Crystals of three elements: calculated degree of spin polarisation near the Fermi level, density of states near the Fermi level and maximum atomic spin moment

Using the unnamed code at the r2SCAN level, we calculated the degree of spin polarisation near the Fermi level, density of states near the Fermi level and maximum atomic spin moment of 9 crystals of three elements. The results are tabulated below.

\begin{tabular}{lrrrr}
\hline
crystal & structure & degree of spin polarisation (\%) & DOS within 0.2 eV of the Fermi level (states/eV per atom) & max. spin moment of an atom (μB) \\
\hline
MnAlCu2 & Heusler & 10.3 & 0.312 & 3.9 \\
InFeCo2 & Heusler & 49.2 & 0.673 & 3.1 \\
FeNiPd2 & P4/mmm & 60.9 & 0.624 & 3.5 \\
TiCo2Ge & Heusler & 99.9 & 0.206 & 1.2 \\
RbCuCl3 & P6\_3/mmc & 100.0 & 0.623 & 0.6 \\
LaNiO3 & R-3c & 100.0 & 0.115 & 1.0 \\
K2OsBr6 & Fm-3m & 100.0 & 0.566 & 1.2 \\
NiAgO2 & P6\_3/mmc & 100.0 & 0.408 & 1.0 \\
NiAgO2 & R-3m & 100.0 & 0.417 & 1.0 \\
\hline
\end{tabular}

The degree of spin polarisation near the Fermi level and the maximum atomic spin moment broadly move in opposite directions: crystals with a higher degree of spin polarisation near the Fermi level mostly show a smaller maximum atomic spin moment. For FeNiPd2 and InFeCo2 the pattern is reversed: FeNiPd2 has the higher degree of spin polarisation near the Fermi level (60.9 % vs 49.2 %) but the larger maximum atomic spin moment (3.5 μB vs 3.1 μB).